How crystals of space group Fm-3m compare in Fermi velocity, Drude plasma energy, density and product of resistivity and mean free path

This table gathers 6 crystals of space group Fm-3m and gives the Fermi velocity, Drude plasma energy, density and product of resistivity and mean free path of each, as PBEsol predicts them in the unnamed plane-wave code.

```
crystal  mean Fermi velocity (×10⁵ m/s)  Drude plasma energy (eV)  density (g/cm³)  resistivity × mean free path (×10⁻¹⁶ Ω m²)
LaMg3                               5.4                       4.1              3.4                                        16.6
TiCu3                               3.4                       4.3              8.0                                        10.1
SrMg3                               5.1                       4.4              2.4                                        16.1
TaMo3                               6.9                       7.4             12.3                                         7.4
Nb3Mo                               5.9                       8.8              9.2                                         4.9
TaNb3                               5.3                       9.1             10.9                                         4.0
```

- Crystals with a larger product of resistivity and mean free path mostly have a lower density.
- The trend does not hold for LaMg3 and SrMg3. The product of resistivity and mean free path of LaMg3 (16.6 ×10⁻¹⁶ Ω m²) exceeds that of SrMg3 (16.1 ×10⁻¹⁶ Ω m²), while the density of LaMg3 (3.4 g/cm³) is higher than the 2.4 g/cm³ of SrMg3.
- TaMo3 has the highest density in the table, 12.3 g/cm³, while SrMg3 has the lowest, 2.4 g/cm³.